## Crystals of four elements compared by mean nearest-neighbour distance, band gap and maximum atomic spin moment

The table lists the mean nearest-neighbour distance, band gap and maximum atomic spin moment of 9 crystals of four elements, calculated with r2SCAN+rVV10 in the unnamed plane-wave code.

```
crystal            mean nearest-neighbour distance (Å)  band gap (eV)  max. spin moment of an atom (μB)
CoAuH4O4 (P-1)                                    1.18          0.000                             1.885
NaMnPO4 (Pnma)                                    1.73          2.864                             4.172
La2AlFeO6 (Fm-3m)                                 2.05          1.447                             3.898
ScFeBi2O6 (R3)                                    2.06          1.938                             3.868
ScRu2BiO6 (R3)                                    2.07          0.000                             0.619
Ba2TaFeO6 (Fm-3m)                                 2.17          1.160                             4.087
CrAlCdS4 (Imma)                                   2.43          1.674                             2.771
Cr2SiGeTe6 (R3)                                   2.55          0.795                             3.197
VW3Te4Se4 (P3m1)                                  2.59          0.000                             1.022
```

Most crystals with a larger maximum atomic spin moment also have a larger band gap, with some exceptions. Compare Ba2TaFeO6 and ScFeBi2O6. With 4.087 μB, the maximum atomic spin moment of Ba2TaFeO6 is larger than the 3.868 μB of ScFeBi2O6, yet its band gap, 1.160 eV, is smaller than 1.938 eV.

Some of these crystals exist only on paper. Calculations like these cannot tell whether each of them can be made.